The density and volume per atom tabulated here were calculated for 12 crystals of space group I2_12_12_1. The calculations used MACE-MPA-0 and were run in MACE 0.3.16. The mean atomic mass is not a calculated result but follows directly from the chemical formula.

| crystal | mean atomic mass (u) | density (g/cm³) | volume per atom (Å³) |
|---|---|---|---|
| InAgTeSe | 107 | 5.562 | 32.038 |
| InAuSeS | 106 | 6.628 | 26.480 |
| GaAuAsCl | 94 | 5.483 | 28.548 |
| InAgSeS | 83 | 5.101 | 27.162 |
| Al3GaSb4 | 80 | 4.431 | 29.870 |
| SnSeS | 77 | 4.096 | 31.042 |
| SiSn | 73 | 4.463 | 27.311 |
| InCuSeS | 72 | 5.090 | 23.601 |
| GaAgSeS | 72 | 5.003 | 23.948 |
| ZnCdSeO | 68 | 5.818 | 19.464 |
| AlAgSeS | 61 | 4.341 | 23.516 |
| MgSnSeC | 58 | 4.708 | 20.631 |

The volume per atom ranges from 19.464 Å³ for ZnCdSeO up to 32.038 Å³ for InAgTeSe. The mean atomic mass and the volume per atom broadly rise together: entries whose mean atomic mass is higher mostly have a volume per atom that is larger too. One departure from the trend involves InAuSeS and SnSeS. The mean atomic mass is 106 u for InAuSeS and 77 u for SnSeS, whereas the volume per atom is 26.480 Å³ and 31.042 Å³ respectively, so the volume per atom of InAuSeS is smaller despite its higher mean atomic mass. Moving down the group within the series InCuSeS 23.601 Å³, InAgSeS 27.162 Å³, InAuSeS 26.480 Å³, the volume per atom goes up at some steps and down at others.